### Fermi velocity, mean nearest-neighbour distance and density of states near the Fermi level across a set of crystals that contain nickel

Calculated with SCAN in GPAW, the Fermi velocity, mean nearest-neighbour distance and density of states near the Fermi level of 11 crystals that contain nickel are collected in the table below. Unlike the other columns, the mean atomic mass comes from the formula rather than from the calculations.

| crystal | structure | mean Fermi velocity (×10⁵ m/s) | mean nearest-neighbour distance (Å) | mean atomic mass (u) | DOS within 0.2 eV of the Fermi level (states/eV per atom) |
|---|---|---|---|---|---|
| ZrInNi2 | Heusler | 3.612 | 2.7017 | 80.9 | 0.752 |
| NiHg | CsCl type | 5.751 | 2.6851 | 129.6 | 0.568 |
| InNi | CsCl type | 7.881 | 2.6830 | 86.8 | 0.433 |
| ScInNi2 | Heusler | 5.132 | 2.6815 | 69.3 | 0.582 |
| Ni2CuSn | F-43m | 6.438 | 2.5579 | 74.9 | 0.530 |
| LiGa2Ni | Heusler | 10.486 | 2.5185 | 51.3 | 0.222 |
| GaNi | CsCl type | 7.107 | 2.4816 | 64.2 | 0.415 |
| NiSe | NiAs type | 4.219 | 2.4769 | 68.8 | 0.622 |
| CoNiSiGe | Pmm2 | 3.239 | 2.3434 | 54.6 | 0.492 |
| NiSi2 | fluorite | 6.647 | 2.3302 | 38.3 | 0.275 |
| LiNiO2 | R-3m | 1.911 | 1.9950 | 24.4 | 0.504 |

The largest mean nearest-neighbour distance in the table belongs to ZrInNi2 (2.7017 Å), the smallest to LiNiO2 (1.9950 Å). In general, a higher mean atomic mass goes with a larger mean nearest-neighbour distance in this table. With a mean atomic mass of 68.8 u, NiSe exceeds LiGa2Ni (51.3 u) in this respect, yet the mean nearest-neighbour distance of NiSe, 2.4769 Å, is smaller than that of LiGa2Ni, 2.5185 Å.